Here we compare 16 crystals of space group P3m1 that contain nitrogen by their lattice parameter a and minimum direct gap. Every value comes from a PBE calculation in CP2K 2026.2. Such calculations cannot tell whether all of these crystals can be made. A few of them exist only on paper.

| crystal | a (Å) | minimum direct gap (eV) |
|---|---|---|
| AlIn2N3 | 3.4185 | 0.236 |
| Ga3InN4 | 3.3182 | 0.525 |
| HfCdSbN | 4.2023 | 0.600 |
| InBN2 | 3.0940 | 0.770 |
| Al3InN4 | 3.2316 | 1.349 |
| ScB2N3 | 2.8299 | 1.373 |
| YScAlN3 | 3.2110 | 1.519 |
| YScGaN3 | 3.2728 | 1.843 |
| YScInN3 | 3.3627 | 2.062 |
| AlGa2N3 | 3.1904 | 2.093 |
| ScAl2Ga3N6 | 3.2376 | 2.435 |
| ScAl3N4 | 3.2176 | 3.026 |
| AlGaBN3 | 2.9989 | 3.218 |
| AlB5N6 | 2.6550 | 4.755 |
| AlB2N3 | 2.7591 | 4.951 |
| AlBN2 | 2.8690 | 5.059 |

The largest minimum direct gap belongs to AlBN2 (5.059 eV) and the smallest to AlIn2N3 (0.236 eV). Crystals with a larger minimum direct gap mostly have a smaller lattice parameter a. Compare ScAl3N4 with ScB2N3. The minimum direct gap is larger for ScAl3N4, 3.026 eV against 1.373 eV, and still the lattice parameter a of ScAl3N4 is larger: 3.2176 Å against 2.8299 Å.